For 12 sheets that contain sulfur, the table gives the energy above the bulk, ionisation energy and layer spacing as calculated with PBE+D3(BJ) in the unnamed code.

| crystal | form | energy above the bulk (J/m²) | ionisation energy (eV) | layer spacing (Å) |
|---|---|---|---|---|
| PtS2 | 3 layers | 0.620 | 5.404 | 4.72 |
| TaNbWS6 | 2 layers | 0.595 | 5.806 | 5.95 |
| WS2 | 2 layers | 0.576 | 5.267 | 6.09 |
| WMoS4 | 3 layers | 0.565 | 5.233 | 6.07 |
| ZrSeS | 2 layers | 0.436 | 5.737 | 5.95 |
| Cu2WS4 | 4 layers | 0.403 | 5.673 | 5.08 |
| ZrSnS4 | 3 layers | 0.374 | 6.545 | 5.78 |
| AsPS3 | 2 layers | 0.363 | 5.709 | 4.73 |
| Au2SO4 | 4 layers | 0.332 | 5.657 | 4.07 |
| SnS2 | 4 layers | 0.330 | 6.623 | 5.85 |
| Ga3SeS2 | 3 layers | 0.310 | 5.557 | 7.80 |
| GaS | 2 layers | 0.297 | 5.941 | 7.70 |

- No consistent trend links the energy above the bulk to the layer spacing among the crystals listed.
- Au2SO4 and SnS2 have nearly the same energy above the bulk (0.332 J/m² and 0.330 J/m²), but their layer spacing differs clearly (4.07 Å against 5.85 Å).
- The layer spacing ranges from 4.07 Å for Au2SO4 to 7.80 Å for Ga3SeS2.